For 8 films that contain tellurium, the electron affinity and minimum direct gap shown below come from calculations with PBE0@PBE, run in GPAW. The structures themselves come from an earlier relaxation with r2SCAN.

| crystal | crystal structure | film | electron affinity (eV) | minimum direct gap (eV) |
|---|---|---|---|---|
| ZrGeTe4(110) | Cmc2_1 | 7.7 Å | 3.739 | 1.651 |
| Ge6TeSe5(010) | Cm | 11.9 Å | 3.671 | 2.084 |
| MgTe(110) | rock salt | 8.4 Å | 3.423 | 2.270 |
| Cd2HgTe2S(010) | Imm2 | 6.7 Å | 3.615 | 2.403 |
| Mg5Te3Se2(100) | C2/m | 18.3 Å | 3.446 | 2.549 |
| CdTe(10-10) | wurtzite | 7.9 Å | 3.367 | 2.772 |
| SrTe(110) | rock salt | 11.9 Å | 2.000 | 2.921 |
| ZnCdTe2(11-20) | P3m1 | 11.0 Å | 3.132 | 2.993 |

Looking at minimum direct gap alone, ZnCdTe2(11-20) leads with 2.993 eV, and ZrGeTe4(110) trails with 1.651 eV. By and large, the larger the electron affinity, the smaller the minimum direct gap. Cd2HgTe2S(010) and MgTe(110) go against this tendency. Cd2HgTe2S(010) has the larger electron affinity (3.615 eV against 3.423 eV), yet its minimum direct gap is larger than that of MgTe(110): 2.403 eV compared with 2.270 eV. Among the 3 crystals that contain cadmium, the mean minimum direct gap is 2.723 eV. For all the others it is 2.295 eV.